In this example we computed the distance to the site's neighbours, substitution energy and change in volume per atom of 9 bromine-doped crystals. Every calculation used rVV10 and was run in the unnamed code.

\begin{tabular}{lrrrrr}
\hline
crystal & crystal structure & defect & mean distance to neighbours (Å) & substitution energy (eV) & change in volume (\%) \\
\hline
Mo4Te4Se3S & P3m1 & Br-doped, cell of 36 atoms & 2.66 & 0.230 & -0.691 \\
Bi2Sb2Te3Se3 & R3m & Br-doped, cell of 40 atoms & 3.06 & -0.346 & 0.191 \\
Bi2Te2S & R-3m & Br-doped, cell of 35 atoms & 3.14 & -0.516 & 0.286 \\
Zr2Hf3Se7S3 & P3m1 & Br-doped, cell of 45 atoms & 2.88 & 0.364 & 0.524 \\
Sn2SeS & Pmn2\_1 & Br-doped, cell of 32 atoms & 3.08 & 0.140 & 0.678 \\
WMoTe2S2 & P-6m2 & Br-doped, −1.6\% biaxial strain in the (0001) plane, cell of 24 atoms & 2.71 & 1.175 & 0.870 \\
TaPt3Se4S4 & P3m1 & Br-doped, cell of 36 atoms & 2.90 & -0.165 & 0.976 \\
Bi3Se4 & R-3m & Br-doped, cell of 28 atoms & 3.23 & -0.003 & 1.041 \\
PdS2 & Pbca & Br-doped, cell of 24 atoms & 2.66 & 0.751 & 1.533 \\
\hline
\end{tabular}

The substitution energy and the distance to the site's neighbours tended to move in opposite directions. Crystals whose substitution energy was higher mostly had a distance to the site's neighbours that was smaller. The trend breaks for Br-doped Sn2SeS and Br-doped TaPt3Se4S4. Although the substitution energy of Br-doped Sn2SeS is higher (0.140 eV, compared with -0.165 eV for Br-doped TaPt3Se4S4), the distance to the site's neighbours of Br-doped Sn2SeS is larger (3.08 Å, compared with 2.90 Å). We found a further exception when we compared Br-doped Bi3Se4 with Br-doped Bi2Sb2Te3Se3. The substitution energy of Br-doped Bi3Se4 was higher, at -0.003 eV against -0.346 eV, while its distance to the site's neighbours was larger, at 3.23 Å against 3.06 Å. The substitution energy was highest for Br-doped WMoTe2S2 at 1.175 eV and lowest for Br-doped Bi2Te2S at -0.516 eV.